**Crystals of two elements: calculated Fermi velocity, density of states near the Fermi level and density**

In the table, calculated values of the Fermi velocity, density of states near the Fermi level and density are given for 11 crystals of two elements. The calculations were performed with VASP 6.6.1 at the AM05 level.

\begin{tabular}{lrrr}
\hline
crystal & mean Fermi velocity (×10⁵ m/s) & DOS within 0.2 eV of the Fermi level (states/eV per atom) & density (g/cm³) \\
\hline
CaGe2 (R-3m) & 4.561 & 0.18 & 4.3 \\
LaS (rock salt) & 7.252 & 0.55 & 5.8 \\
AlNi (P4/mmm) & 7.123 & 0.41 & 6.1 \\
AlCo (CsCl type) & 3.241 & 0.42 & 6.3 \\
NiC (rock salt) & 5.172 & 0.65 & 7.3 \\
Cu2O (antifluorite) & 1.120 & 1.39 & 7.3 \\
FeNi (CsCl type) & 2.530 & 1.63 & 8.6 \\
MnPd (P4/mmm) & 5.470 & 0.46 & 9.3 \\
TaNb (P4/mmm) & 5.622 & 1.15 & 12.6 \\
NiPt (R-3m) & 3.283 & 1.52 & 16.3 \\
PtRu (WC type) & 3.672 & 1.35 & 17.4 \\
\hline
\end{tabular}

The density and the density of states near the Fermi level are found to rise together in most cases. PtRu goes against this: its density is higher than that of FeNi (17.4 g/cm³ against 8.6 g/cm³), yet its density of states near the Fermi level is lower (1.35 states/eV per atom against 1.63 states/eV per atom). An exception is likewise recorded for MnPd relative to Cu2O. The higher density belongs to MnPd, at 9.3 g/cm³ against 7.3 g/cm³, yet a density of states near the Fermi level of 0.46 states/eV per atom is obtained for MnPd, which is lower than the 1.39 states/eV per atom of Cu2O.